# Crystals of space group P-4m2 and their band gaps

The table below lists the band gaps of 12 crystals of space group P-4m2, calculated with LDA (VWN) in FLEUR MaX-R8.1. The structures used here come from an earlier relaxation with PBEsol, a different method. You can get the mean atomic mass from the formula alone, without any calculation of the crystal.

| crystal | band gap (eV) | mean atomic mass (u) |
|---|---|---|
| LuNbO4 | 1.395 | 55.31 |
| Al2SbP | 0.538 | 51.67 |
| La2MnCoPb2 | 0.000 | 134.35 |
| GaAlN2 | 2.865 | 31.18 |
| AlBP2 | 0.529 | 24.93 |
| GaAlP2 | 1.425 | 39.66 |
| Zr2HfNbO8 | 0.000 | 48.49 |
| GaAlSb2 | 0.457 | 85.06 |
| Gd2MnCoPb2 | 0.000 | 140.46 |
| GaAlAs2 | 0.825 | 61.64 |
| Mn2Ni3Au3 | 0.000 | 109.61 |
| Fe2Ni3Pt3 | 0.000 | 109.13 |

A series in which one element moves down its group shows the band gap decreasing at every step: GaAlN2 2.865 eV, GaAlP2 1.425 eV, GaAlAs2 0.825 eV, GaAlSb2 0.457 eV. Crystals with a higher mean atomic mass mostly have a smaller band gap. Not every pair follows this. For LuNbO4 and AlBP2 the mean atomic mass is 55.31 u and 24.93 u, and the band gap is 1.395 eV and 0.529 eV, so LuNbO4 has the higher mean atomic mass but the larger band gap. Likewise, GaAlSb2 has a higher mean atomic mass than Zr2HfNbO8 (85.06 u and 48.49 u), while its band gap is larger (0.457 eV and 0.000 eV). Mean band gap: 1.393 eV for the 4 crystals that contain gallium, 0.308 eV for all others. As a rule, LDA (VWN) gives band gaps that are smaller than the measured ones.